For 8 crystals that contain oxygen I have put together the minimum direct gaps below. None of these numbers are measured. They come from PW91 calculations run in GPAW 26.7.0. The structures were not relaxed with the same method. That step had been done with r2SCAN beforehand. The mean atomic mass is not a result of the calculations. It follows directly from the formula.

```
crystal,structure,minimum direct gap (eV),mean atomic mass (u)
CO2,P6_222,6.419,15
SiO2,P6_222,5.981,20
TiO2,P6_222,3.509,27
GeO2,P6_222,3.372,35
SnO2,P6_222,2.066,50
TiO2,rutile,1.884,27
Pb2TeO5,C2/m,1.757,78
WO3,P4/ncc,1.153,58
```

The minimum direct gap and the mean atomic mass mostly move in opposite directions here, with a larger minimum direct gap usually meaning a lower mean atomic mass. An example that does not fit is GeO2, whose minimum direct gap of 3.372 eV is larger than the 1.884 eV of TiO2 (rutile), while its mean atomic mass, at 35 u, is higher than the 27 u of TiO2 (rutile). Look at CO2 6.419 eV, SiO2 5.981 eV, GeO2 3.372 eV, SnO2 2.066 eV, where just one element goes down the periodic table within its group. The minimum direct gap decreases throughout.